# Crystals with the fluorite structure that contain oxygen and their calculated band gap and lattice parameter a

The following data cover 11 crystals with the fluorite structure that contain oxygen. For each crystal they give the band gap and lattice parameter a, calculated with r2SCAN in GPAW.

| crystal | band gap (eV) | a (Å) |
|---|---|---|
| BiO2 | 0.00 | 5.45 |
| PtO2 | 0.00 | 5.01 |
| SbO2 | 0.00 | 5.24 |
| IrO2 | 0.00 | 4.91 |
| GeO2 | 0.00 | 4.74 |
| SnO2 | 0.81 | 5.06 |
| TiO2 | 1.53 | 4.80 |
| CeO2 | 2.18 | 5.44 |
| SiO2 | 2.64 | 4.55 |
| ZrO2 | 3.91 | 5.08 |
| HfO2 | 4.35 | 5.06 |

Within this table, the lattice parameter a and the band gap show no evident correlation. In the series TiO2 4.80 Å, ZrO2 5.08 Å, HfO2 5.06 Å, one element moves down a group while the rest stays fixed. The lattice parameter a does not change in one direction along it.